Computed volume per atom, band gap and density across crystals that contain phosphorus

Using the unnamed code with PBEsol, we calculated the volume per atom, band gap and density of 8 crystals that contain phosphorus. The results are tabulated here.

| crystal | structure | volume per atom (Å³) | band gap (eV) | density (g/cm³) |
|---|---|---|---|---|
| Au4PbP10 | R3m | 20.183 | 0.0 | 7.16 |
| SmCoPF | P4/nmm | 14.694 | 0.0 | 7.33 |
| Ga4SbP3 | R3m | 22.068 | 0.0 | 4.64 |
| Sr2Au2AsP | P-6m2 | 23.268 | 0.0 | 8.03 |
| NaSnP | P4/nmm | 26.251 | 0.0 | 3.64 |
| Al6Ag2AsP3Te4 | Fmm2 | 25.132 | 0.5 | 4.36 |
| Al3InP4 | Amm2 | 21.588 | 1.3 | 3.07 |
| Hf2AsP | P6_3/mmc | 18.264 | 0.0 | 10.52 |

Crystals with a larger band gap tend to have a lower density. Compared with NaSnP, Al6Ag2AsP3Te4 has a larger band gap (0.5 eV versus 0.0 eV) and yet a higher density (4.36 g/cm³ versus 3.64 g/cm³). Crystals that contain arsenic (3 in total) have a mean density of 7.64 g/cm³, against 5.17 g/cm³ for the others.